**Computed minimum direct gap and ionisation energy for a set of films that contain cadmium**

The following table contains the calculated minimum direct gap and ionisation energy for 6 films that contain cadmium. All values were obtained with HSE06+D3(BJ) in VASP. The geometries used here were taken from earlier relaxations with PBE.

```
crystal,crystal structure,film,minimum direct gap (eV),ionisation energy (eV)
CdHgSeS(11-20),P3m1,8.6 Å,2.01,6.401
ZnCdTe2(11-20),R3m,9.0 Å,2.29,5.805
CdSe(10-10),wurtzite,3.8 Å,2.60,6.188
Cd2SeS(11-20),P3m1,6.4 Å,2.77,6.542
Zn2CdSe2S(010),Cm,4.1 Å,3.29,6.528
ZnCd2S3(11-20),P3m1,4.1 Å,3.31,6.709
```

Among these crystals, the minimum direct gap reached its maximum of 3.31 eV for ZnCd2S3(11-20) and its minimum of 2.01 eV for CdHgSeS(11-20). A tendency was seen for the ionisation energy to be higher in crystals with a larger minimum direct gap. Compared with CdHgSeS(11-20), ZnCdTe2(11-20) had a larger minimum direct gap (2.29 eV against 2.01 eV) but a lower ionisation energy (5.805 eV against 6.401 eV), contrary to the trend. For the 3 crystals that contain zinc, the minimum direct gap averaged 2.96 eV. The other crystals averaged 2.46 eV.